Calculations with PBE in VASP 6.6.1 supply the maximum atomic spin moment, distance to the site's neighbours and change in volume per atom of 9 point defects in crystals that contain iron, and these values make up the table below.

\begin{tabular}{lrrrrr}
\hline
crystal & crystal structure & defect & max. spin moment of an atom (μB) & mean distance to neighbours (Å) & change in volume (\%) \\
\hline
CrFeN2 & P3m1 & 25\% S & 1.6 & 2.216 & 9.4 \\
NaFeAs & P4/nmm & Hf-doped, cell of 24 atoms & 1.9 & 2.767 & -2.1 \\
Fe2P & P-62m & Se-doped, cell of 27 atoms & 2.2 & 2.375 & 1.4 \\
FeSe & NiAs type & 6.25\% As & 2.4 & 2.522 & -0.3 \\
Fe2As & P4/nmm & 25\% Ge & 2.5 & 2.504 & 0.1 \\
FeCo2Ni & P4/mmm & 25\% Zn & 2.6 & 2.534 & 1.2 \\
Fe3Co2Ni & P4/mmm & Cu-doped, cell of 24 atoms & 2.8 & 2.487 & 0.3 \\
FeCo2Si & Heusler & 12.5\% Ge & 2.8 & 2.472 & 0.8 \\
GaFeO3 & R32 & Cd-doped, cell of 40 atoms & 3.9 & 2.274 & 0.5 \\
\hline
\end{tabular}

On the whole, crystals with a larger distance to the site's neighbours have a smaller change in volume per atom. Consider, as a counterexample, FeCo2Ni with 25% Zn and Cu-doped Fe3Co2Ni. The distance to the site's neighbours is 2.534 Å for FeCo2Ni with 25% Zn and 2.487 Å for Cu-doped Fe3Co2Ni, whereas the change in volume per atom is 1.2 % and 0.3 %, so the change in volume per atom of FeCo2Ni with 25% Zn is larger despite its larger distance to the site's neighbours. The change in volume per atom is largest for CrFeN2 with 25% S, which reaches 9.4 %, and smallest for Hf-doped NaFeAs, which has -2.1 %.